### Results for lead-doped crystals: distance to the site's neighbours, density of states near the Fermi level and change in volume per atom

Calculations with PBEsol in the unnamed plane-wave code give the distance to the site's neighbours, density of states near the Fermi level and change in volume per atom of 7 lead-doped crystals, collected in the table.

```
crystal,crystal structure,defect,mean distance to neighbours (Å),DOS within 0.4 eV of the Fermi level (states/eV per atom),change in volume (%)
In5P3N2,R3m,"Pb-doped, cell of 30 atoms",2.22,0.1,1.26
Ta2NbN3,P3,"Pb-doped, cell of 36 atoms",2.32,0.2,1.71
ZrN,rock salt,"Pb-doped, cell of 32 atoms",2.41,0.3,2.60
In2Pt,antifluorite,"Pb-doped, cell of 24 atoms",2.81,0.4,1.00
Ti2O3,R-3c,"Pb-doped, cell of 40 atoms",2.39,0.5,3.00
Ti3AlC,Pm-3m,"Pb-doped, cell of 40 atoms",2.99,0.7,0.74
Fe2O3,R-3c,"Pb-doped, cell of 40 atoms",2.19,0.8,7.48
```

A larger change in volume per atom mostly goes with a smaller distance to the site's neighbours. The trend does not hold for Pb-doped ZrN and Pb-doped In5P3N2. Although the change in volume per atom of Pb-doped ZrN is larger (2.60 % versus 1.26 %), its distance to the site's neighbours, 2.41 Å, is larger than that of Pb-doped In5P3N2, 2.22 Å.